The following values of formation energy and band gap were obtained from PBE+D3(BJ) calculations in VASP 6.6.1 for 11 crystals of space group R3m that contain chlorine. Unlike the other columns, the mean atomic mass is not calculated but taken from the formula.

| crystal | formation energy (eV/atom) | band gap (eV) | mean atomic mass (u) |
|---|---|---|---|
| LiAlNCl | -1.334 | 4.30 | 21 |
| KAlNCl | -0.130 | 0.00 | 29 |
| LiGaNCl | -0.918 | 2.35 | 32 |
| MgCrPCl | -0.668 | 0.00 | 36 |
| MgMnPCl | -0.723 | 0.00 | 36 |
| LiInNCl | -0.724 | 1.07 | 43 |
| ScCuPCl | -0.715 | 0.00 | 44 |
| ZrCl2 | -1.809 | 0.83 | 54 |
| LaNbN2Cl2 | -1.543 | 1.68 | 55 |
| NiBrCl | -0.646 | 0.73 | 58 |
| InAuNCl | 0.266 | 0.00 | 90 |

In most cases, the crystals with a higher formation energy are those with a smaller band gap. The tendency does not hold for every pair. For LiGaNCl, the formation energy is higher than for ZrCl2 (-0.918 eV/atom and -1.809 eV/atom), but the band gap is larger (2.35 eV and 0.83 eV). The tendency is also not followed by NiBrCl relative to MgMnPCl. At -0.646 eV/atom, the formation energy of NiBrCl is higher than that of MgMnPCl (-0.723 eV/atom), whereas the band gap of NiBrCl, at 0.73 eV, is larger than that of MgMnPCl, at 0.00 eV. Averaged over the 3 crystals that contain lithium, the band gap is 2.57 eV. For the remaining crystals the mean is 0.40 eV. The series LiAlNCl 4.30 eV, LiGaNCl 2.35 eV, LiInNCl 1.07 eV exchanges one element for the next heavier member of its group. At each step, the band gap becomes smaller.